Computed surface energy and mean nearest-neighbour distance of selected films with (010) faces

Listed below are the calculated surface energy and mean nearest-neighbour distance of 10 films with (010) faces. The calculations were done with PET-MAD-S 1.6 in UPET.

| crystal | crystal structure | film | surface energy (J/m²) | mean nearest-neighbour distance (Å) |
|---|---|---|---|---|
| Ta3CN2(010) | Amm2 | 18.5 Å | 3.1 | 2.0712 |
| SiO2(010) | Cc | 8.8 Å | 1.9 | 1.5712 |
| MoP2(010) | Cmc2_1 | 11.2 Å | 1.4 | 2.2690 |
| ScInN2(010) | Pmmn | 9.0 Å | 1.1 | 2.2385 |
| FeTe2(010) | Pnnm | 9.2 Å | 0.8 | 2.4929 |
| CuF2(010) | P2_1/c | 11.6 Å | 0.8 | 1.8699 |
| Lu2Se3(010) | Immm | 5.5 Å | 0.4 | 2.6893 |
| RbHfAgTe3(010) | P2_1/m | 8.3 Å | 0.3 | 2.8848 |
| LaSeBr(010) | Pnma | 9.0 Å | 0.3 | 2.9116 |
| GaAlSb2(010) | Cm | 5.6 Å | 0.3 | 2.8067 |

Looking down the table, one sees that the surface energy mostly runs opposite to the mean nearest-neighbour distance: crystals with a larger mean nearest-neighbour distance usually have a lower surface energy. MoP2(010) is an exception to this trend: its mean nearest-neighbour distance is larger than that of CuF2(010) (2.2690 Å against 1.8699 Å), yet its surface energy is higher (1.4 J/m² against 0.8 J/m²).